Below are 13 crystals of three elements. Their formation energy and mean nearest-neighbour distance were calculated using PBEsol as implemented in VASP.

| crystal | formation energy (eV/atom) | mean nearest-neighbour distance (Å) |
|---|---|---|
| In3TlN4 (P3m1) | 0.18 | 2.170 |
| GeBi2S4 (I-4m2) | -0.25 | 2.717 |
| GeSnSe2 (P4/mmm) | -0.30 | 2.885 |
| Hf3Nb2Al3 (P6_3/mcm) | -0.33 | 2.756 |
| HfV3Si8 (Amm2) | -0.43 | 2.460 |
| VCo2Si (Heusler) | -0.49 | 2.425 |
| Pt8Si7Ge (Pm) | -0.71 | 2.426 |
| MgSeO (R3m) | -1.18 | 2.120 |
| Hf4C3N (R-3m) | -1.31 | 2.268 |
| YAl2N3 (P-3m1) | -1.33 | 2.138 |
| Li4SnO4 (I4/m) | -1.79 | 1.952 |
| ReWO6 (Fm-3m) | -1.93 | 1.884 |
| AlCuO2 (I-42d) | -1.94 | 1.853 |

- In3TlN4 has the highest formation energy in the table (0.18 eV/atom), and AlCuO2 the lowest formation energy (-1.94 eV/atom).
- In most cases a crystal with a higher formation energy also has a larger mean nearest-neighbour distance.
- The tendency does not hold for In3TlN4 against HfV3Si8: the formation energy is higher for In3TlN4 (0.18 eV/atom against -0.43 eV/atom), whereas its mean nearest-neighbour distance is smaller (2.170 Å against 2.460 Å).
- The mean formation energy is -1.71 eV/atom for the 4 crystals that contain oxygen and -0.55 eV/atom for the others.